# Films with (11-20) faces: calculated electron affinity, minimum direct gap and ionisation energy

We calculated the electron affinity, minimum direct gap and ionisation energy of 9 films with (11-20) faces using r2SCAN+D4 as implemented in the unnamed code, and the results are collected in the following table. All calculations were carried out on structures that had been relaxed beforehand using r2SCAN.

| crystal | crystal structure | film | electron affinity (eV) | minimum direct gap (eV) | ionisation energy (eV) |
|---|---|---|---|---|---|
| GaInBiAs(11-20) | R3m | 13.2 Å | 4.072 | 0.480 | 4.55 |
| GaInAs2(11-20) | R3m | 12.5 Å | 4.050 | 1.067 | 5.12 |
| Al2In2P3N(11-20) | P3m1 | 5.8 Å | 4.219 | 1.392 | 5.57 |
| MgS2(11-20) | R-3m | 10.0 Å | 3.779 | 1.581 | 5.19 |
| HgZnTe2(11-20) | R3m | 4.4 Å | 3.527 | 2.012 | 5.45 |
| CaSb2O6(11-20) | P-31m | 8.0 Å | 5.083 | 2.363 | 7.45 |
| Zn2BeSe2S(11-20) | P3m1 | 5.7 Å | 3.616 | 2.765 | 6.17 |
| MgZnSe2(11-20) | P3m1 | 10.4 Å | 3.356 | 2.861 | 6.22 |
| Be4CdSe2S3(11-20) | R3m | 5.4 Å | 3.490 | 2.895 | 6.38 |

In general, a higher ionisation energy goes along with a larger minimum direct gap in this set. This trend does not hold for every pair, however. Of CaSb2O6(11-20) and MgZnSe2(11-20), CaSb2O6(11-20) has the higher ionisation energy (7.45 eV against 6.22 eV), yet its minimum direct gap (2.363 eV) is smaller than that of MgZnSe2(11-20) (2.861 eV). Among the crystals in the table, CaSb2O6(11-20) has the highest ionisation energy (7.45 eV), whereas GaInBiAs(11-20) has the lowest (4.55 eV). For the 3 crystals that contain indium, the mean ionisation energy amounts to 5.08 eV, whereas the other crystals have a mean of 6.14 eV.